### Computed density and lattice thermal conductivity at 300 K of selected crystals of four elements

The table below lists the density and lattice thermal conductivity at 300 K of 15 crystals of four elements, as calculated with PET-OMAD-S in UPET 0.3.1. Whether each of these crystals can actually be synthesized is not shown by such calculations. Some are known only as hypothetical structures.

| crystal | structure | density (g/cm³) | lattice thermal conductivity at 300 K (W/(m K)) |
|---|---|---|---|
| BeCdTeSe | Pmm2 | 5.50 | 9.45 |
| Zn3HgSe2S2 | P3m1 | 5.79 | 2.41 |
| Al2In2BiAs3 | Amm2 | 5.41 | 5.86 |
| InCd2AgSe4 | I-42m | 5.72 | 3.13 |
| Zn2InCuS4 | I-42m | 4.55 | 14.16 |
| ScAlInN3 | P3m1 | 5.94 | 9.14 |
| CaLi2GeO4 | I-42m | 3.68 | 6.37 |
| MgAg2SnTe4 | I-42m | 5.50 | 1.28 |
| Ga2In4Sb3As3 | P3m1 | 5.58 | 6.97 |
| ScAl2InN4 | R-3m | 5.57 | 11.24 |
| GaIn3Cd2O8 | R-3m | 6.85 | 11.05 |
| Sc2AlInN4 | R-3m | 5.53 | 8.65 |
| Zn2HgTe2Se | I-4m2 | 6.57 | 1.42 |
| CaLi2SiO4 | I-42m | 2.98 | 6.56 |
| MgZnAl4O8 | F-43m | 4.06 | 22.83 |

At the upper end of the lattice thermal conductivity at 300 K values stands MgZnAl4O8, with 22.83 W/(m K). At the lower end stands MgAg2SnTe4, with 1.28 W/(m K). The density does not appear to follow the lattice thermal conductivity at 300 K in any systematic way for the crystals listed here.